### A table of crystals that contain boron with their densities of states near the Fermi level

For 9 crystals that contain boron, the table gives the densities of states near the Fermi level. These are calculated values, obtained with vdW-DF2 in SIESTA. Before these calculations, the structures were relaxed with a different method, PBEsol. The mean atomic mass is fixed by the composition, so it is given here without any calculation.

```
crystal           DOS within 0.2 eV of the Fermi level (states/eV per atom)  mean atomic mass (u)
AlInIr4B4 (C2/m)                                                       0.16                    95
AlCdIr4B4 (C2/m)                                                       0.23                    95
ZnAlIr4B4 (C2/m)                                                       0.21                    90
Al2GaBSb4 (P3m1)                                                       0.04                    78
LaCo2B2 (I4/mmm)                                                       0.43                    56
LaNiBN (P4/nmm)                                                        0.44                    56
CoNiB (Ima2)                                                           1.03                    43
Ni2B (I4/mcm)                                                          0.60                    43
FeNiB2 (Amm2)                                                          0.37                    34
```

On the whole, the mean atomic mass is lower where the density of states near the Fermi level is higher, although this is a tendency and not a strict rule. One exception: AlCdIr4B4 has a higher density of states near the Fermi level than Al2GaBSb4 (0.23 states/eV per atom against 0.04 states/eV per atom), while its mean atomic mass is higher (95 u against 78 u). Likewise, LaNiBN has a higher density of states near the Fermi level than FeNiB2 (0.44 states/eV per atom and 0.37 states/eV per atom), while its mean atomic mass is higher: 56 u for LaNiBN and 34 u for FeNiB2. Splitting the table in two, we find a mean density of states near the Fermi level of 0.16 states/eV per atom for the 4 crystals that contain aluminium and of 0.57 states/eV per atom for the rest.